Crystals that contain germanium: effective electron mass, effective hole mass, maximum zone-centre phonon frequency without LO shift and bulk modulus

The table covers 8 crystals that contain germanium. Each row gives effective electron mass, effective hole mass, maximum zone-centre phonon frequency without LO shift and bulk modulus as calculated with PBEsol, using the unnamed code.

| crystal | structure | electron mass (mₑ) | hole mass (mₑ) | max. phonon at Γ, no LO shift (cm⁻¹) | bulk modulus (GPa) |
|---|---|---|---|---|---|
| La2SiGeO7 | Cm | 0.53 | 1.493 | 946.8 | 107.51 |
| Si3GeO8 | C2/m | 0.44 | 1.282 | 897.2 | 275.89 |
| Cd2SiGeN4 | I-4 | 0.21 | 1.052 | 831.7 | 173.69 |
| Ti2Pt2SiGe | R3m | 0.54 | 0.698 | 325.1 | 173.25 |
| Si3Ge2SnN8 | C2/m | 0.34 | 0.647 | 859.8 | 254.68 |
| Cs2Ge2O3 | R-3m | 0.26 | 0.241 | 626.7 | 28.12 |
| Ge3TeSeS | Cm | 0.23 | 0.089 | 229.8 | 46.02 |
| Cs2GePbI6 | Fm-3m | 0.12 | 0.072 | 125.9 | 19.37 |

On the whole, the bulk modulus rises with the maximum zone-centre phonon frequency without LO shift: where the maximum zone-centre phonon frequency without LO shift is higher, the bulk modulus tends to be higher too. La2SiGeO7 and Cd2SiGeN4 go against this: La2SiGeO7 has the higher maximum zone-centre phonon frequency without LO shift (946.8 cm⁻¹ against 831.7 cm⁻¹), yet its bulk modulus is lower, 107.51 GPa against 173.69 GPa.